### Results for crystals of space group P-4m2: band gap, mean nearest-neighbour distance and bulk modulus

Each of the 10 crystals of space group P-4m2 below was calculated with optB88-vdW in CP2K 2026.2, and the table gives the resulting band gap, mean nearest-neighbour distance and bulk modulus.

```json
[
  {"crystal": "AlGaBi2", "band gap (eV)": 0.000, "mean nearest-neighbour distance (Å)": 2.79, "bulk modulus (GPa)": 36.4},
  {"crystal": "Pt2BrN", "band gap (eV)": 0.000, "mean nearest-neighbour distance (Å)": 2.20, "bulk modulus (GPa)": 114.4},
  {"crystal": "In2AsP", "band gap (eV)": 0.000, "mean nearest-neighbour distance (Å)": 2.62, "bulk modulus (GPa)": 53.1},
  {"crystal": "GaAlSb2", "band gap (eV)": 0.298, "mean nearest-neighbour distance (Å)": 2.70, "bulk modulus (GPa)": 46.4},
  {"crystal": "YGaN2", "band gap (eV)": 0.388, "mean nearest-neighbour distance (Å)": 2.10, "bulk modulus (GPa)": 127.2},
  {"crystal": "GaBP2", "band gap (eV)": 0.508, "mean nearest-neighbour distance (Å)": 2.13, "bulk modulus (GPa)": 108.6},
  {"crystal": "GaAlAs2", "band gap (eV)": 0.763, "mean nearest-neighbour distance (Å)": 2.49, "bulk modulus (GPa)": 63.5},
  {"crystal": "LiInSe2", "band gap (eV)": 1.050, "mean nearest-neighbour distance (Å)": 2.56, "bulk modulus (GPa)": 34.9},
  {"crystal": "SiSnC2", "band gap (eV)": 1.279, "mean nearest-neighbour distance (Å)": 2.00, "bulk modulus (GPa)": 159.0},
  {"crystal": "GaAlP2", "band gap (eV)": 1.645, "mean nearest-neighbour distance (Å)": 2.38, "bulk modulus (GPa)": 79.9}
]
```

Crystals with a larger mean nearest-neighbour distance mostly have a lower bulk modulus, though not in every case. GaAlSb2 and LiInSe2 go the other way. Although the mean nearest-neighbour distance of GaAlSb2 is larger (2.70 Å versus 2.56 Å), its bulk modulus of 46.4 GPa is higher than the 34.9 GPa found for LiInSe2. Replacing one element by the next heavier one of its group raises the mean nearest-neighbour distance each time: GaAlP2 2.38 Å, GaAlAs2 2.49 Å, GaAlSb2 2.70 Å.